The following table gives the maximum shift of a host atom and maximum gap near the Fermi level of 7 point defects in crystals that contain sulfur. The values are results of LDA calculations carried out in Quantum ESPRESSO 7.5.

```
crystal     crystal structure                                      defect  max. shift of a host atom (Å)  max. gap near the Fermi level (eV)
Cd2SeS                 Pmn2_1          Se-on-S antisite, cell of 32 atoms                           0.09                                0.59
Cd6TeSe2S3                 Cm  Cd vacancy (site 5 of 6), cell of 35 atoms                           0.24                                0.67
KNa5S6                   Amm2  Na vacancy (site 1 of 3), cell of 35 atoms                           0.62                                0.75
ZnCd3S4                    Cm           Li interstitial, cell of 33 atoms                           0.14                                1.05
Al2CdS4                spinel                 S vacancy, cell of 27 atoms                           1.15                                1.33
ZnS               zinc blende           Zn interstitial, cell of 33 atoms                           0.23                                1.50
Zn4SeS3                  P3m1  Zn vacancy (site 1 of 4), cell of 31 atoms                           0.12                                1.85
```

Ordering the crystals by maximum gap near the Fermi level does not bring the maximum shift of a host atom into any recognisable order. For the 3 crystals that contain zinc, the mean maximum gap near the Fermi level comes to 1.47 eV. The remaining crystals average 0.83 eV.